Listed are 16 crystals that contain sodium together with their densities. The numbers come from calculations with PBE, run in the unnamed plane-wave code. The mean atomic mass in the table is taken from the formula, not from the calculations. With PBE, calculated volumes usually come out slightly above measurement, and densities slightly below.

| crystal | mean atomic mass (u) | density (g/cm³) |
|---|---|---|
| NaOs2 (P-3m1) | 134.5 | 13.4 |
| NaHf2 (P6/mmm) | 126.7 | 8.8 |
| Cs2NaBiF6 (Fm-3m) | 61.2 | 5.0 |
| NaHgF3 (cubic perovskite) | 56.1 | 4.9 |
| Na3TlC (P4mm) | 57.1 | 3.3 |
| NaF (I4/mmm) | 21.0 | 2.7 |
| NaF (P-3m1) | 21.0 | 2.7 |
| Na7Ta (P4/mmm) | 42.7 | 2.3 |
| Na2N (I4/mcm) | 20.0 | 2.0 |
| Na5ZrO2 (P-4m2) | 29.8 | 2.0 |
| Na3S2 (P-3m1) | 26.6 | 1.9 |
| Na3Cl2 (P4/mbm) | 28.0 | 1.8 |
| NaH (CsCl type) | 12.0 | 1.5 |
| Na3Sc (Cu3Au type) | 28.5 | 1.5 |
| NaH3 (P6_3/mmc) | 6.5 | 1.2 |
| Na2H (I4/mmm) | 15.7 | 0.9 |

Crystals with a higher mean atomic mass tend to have a higher density as well, though the trend has exceptions. The trend does not hold for Na3Sc compared with Na2N. Although Na3Sc has the higher mean atomic mass, 28.5 u against 20.0 u, its density of 1.5 g/cm³ is lower than the 2.0 g/cm³ of Na2N. For Na3Sc against Na2N, the heavier atoms are outweighed by the larger volume per atom: 31.8 Å³ for Na3Sc and 16.3 Å³ for Na2N. Since density is mean atomic mass divided by volume per atom, Na3Sc is the less dense crystal. Likewise, Na5ZrO2 has a higher mean atomic mass than NaF (I4/mmm) (29.8 u and 21.0 u), while its density of 2.0 g/cm³ is lower than the 2.7 g/cm³ found for NaF (I4/mmm). The volume per atom of Na5ZrO2 is 24.4 Å³, that of NaF (I4/mmm) only 13.0 Å³. This is why Na5ZrO2 ends up less dense although its atoms are heavier, since density is mass per atom over volume per atom. At 13.4 g/cm³, NaOs2 tops the table in density, while Na2H sits at the bottom with 0.9 g/cm³.